Results for films with (110) faces that contain sulfur: minimum direct gap and surface energy

This memo covers 8 films with (110) faces that contain sulfur. For each one the table gives minimum direct gap and surface energy, as calculated with r2SCAN in the unnamed plane-wave code.

| crystal | crystal structure | film | minimum direct gap (eV) | surface energy (J/m²) |
|---|---|---|---|---|
| TiS2(110) | Pca2_1 | 12.7 Å | 0.8 | 0.35 |
| Li2S(110) | antifluorite | 6.1 Å | 3.8 | 0.60 |
| CdS(110) | zinc blende | 14.4 Å | 1.9 | 0.47 |
| Cd2SeS(110) | I-42d | 8.4 Å | 1.9 | 0.40 |
| SiS2(110) | I-42d | 7.8 Å | 2.8 | 0.67 |
| Cu2SiS3(110) | Cmc2_1 | 5.4 Å | 1.3 | 0.40 |
| Pb7Se2S5(110) | C2/m | 8.2 Å | 1.5 | 0.37 |
| Pb2SeS(110) | P2/m | 11.0 Å | 1.0 | 0.41 |

- Of all the crystals listed, Li2S(110) has the largest minimum direct gap (3.8 eV) and TiS2(110) the smallest (0.8 eV).
- Sorting by surface energy mostly sorts by minimum direct gap as well: crystals with a higher surface energy generally show a larger minimum direct gap.
- Pb2SeS(110) and Pb7Se2S5(110) are a case where it does not hold. Pb2SeS(110) has 0.41 J/m² for surface energy and Pb7Se2S5(110) has 0.37 J/m², yet the minimum direct gap of Pb2SeS(110) is smaller, at 1.0 eV against 1.5 eV.